Using Quantum ESPRESSO 7.5 at the PBEsol level, we obtained the work function, density of states near the Fermi level and net spin moment per atom of 6 films that contain titanium, as listed below.

```
crystal         crystal structure                     film  work function (eV)  DOS within 0.2 eV of the Fermi level (states/eV per atom)  net moment per atom (μB)
TiN(11-20)                WC type                   10.1 Å                3.81                                                       0.66                     0.001
Ti9Se4O14(110)                  –  12 Å, Se at the surface                4.39                                                       0.48                     0.028
TiVO4(100)                  I-4m2                    5.6 Å                4.68                                                       0.34                     0.125
Ti3Cr2N5(100)                C2/m                   16.7 Å                4.82                                                       0.33                     0.245
Ti2CrN3(001)                 Immm                    4.4 Å                3.61                                                       0.69                     0.379
ZrTiCo(001)                     –  10 Å, Zr at the surface                4.06                                                       1.12                     0.533
```

There is a clear tendency for the work function to be smaller in crystals whose density of states near the Fermi level is higher. Exceptions do occur. ZrTiCo(001) has a higher density of states near the Fermi level than TiN(11-20) (1.12 states/eV per atom against 0.66 states/eV per atom), yet its work function is larger (4.06 eV against 3.81 eV).